## Calculated values of change in volume per atom and distance to the site's neighbours: point defects in crystals that contain selenium

Listed here are 15 point defects in crystals that contain selenium together with their change in volume per atom and distance to the site's neighbours, as calculated in VASP at the r2SCAN+D3(BJ) level.

\begin{tabular}{lrrrr}
\hline
crystal & crystal structure & defect & change in volume (\%) & mean distance to neighbours (Å) \\
\hline
PtSe2 & CdI2 type & Ga-doped, cell of 27 atoms & -0.079 & 2.557 \\
HfSeS & P-3m1 & 12.5\% P & -1.528 & 2.556 \\
TaWSeS3 & P3m1 & 16.7\% P & 0.535 & 2.440 \\
HfSnSeS3 & P3m1 & As-doped, cell of 24 atoms & -0.604 & 2.640 \\
HfPtSe4 & P-3m1 & La-doped, cell of 24 atoms & 6.074 & 2.907 \\
GeSeS & P-3m1 & In-doped, cell of 24 atoms & 0.999 & 2.568 \\
Sb2Te2Se & R3m & Sn-doped, cell of 35 atoms & -0.498 & 3.012 \\
Pt4Te3Se3S2 & P3m1 & 25\% Cl & 0.494 & 2.683 \\
Mo4Se7S & R3m & N-doped, cell of 24 atoms & -2.033 & 1.990 \\
WSe2 & P6\_3/mmc & Te-doped, cell of 24 atoms & 3.839 & 2.702 \\
Bi3Se4 & R-3m & I-doped, cell of 28 atoms & 2.067 & 3.272 \\
TiSe5 & Cmcm & 10\% Te & 2.519 & 2.707 \\
ZrHfSe2S2 & P-3m1 & V-doped, cell of 24 atoms & -2.935 & 2.458 \\
Hf2TeSeS2 & P3m1 & 25\% Sc & -0.159 & 2.465 \\
Ga2SeS & P-6m2 & P-doped, cell of 32 atoms & -0.877 & 2.311 \\
\hline
\end{tabular}

On the whole, the change in volume per atom tends to be larger where the distance to the site's neighbours is larger. As-doped HfSnSeS3 and TaWSeS3 with 16.7% P run against this trend. The distance to the site's neighbours of As-doped HfSnSeS3 is larger (2.640 Å versus 2.440 Å), while its change in volume per atom is smaller (-0.604 % versus 0.535 %). The 9 crystals that contain sulfur have a mean change in volume per atom of -0.679 %. For the remainder the mean is 2.320 %.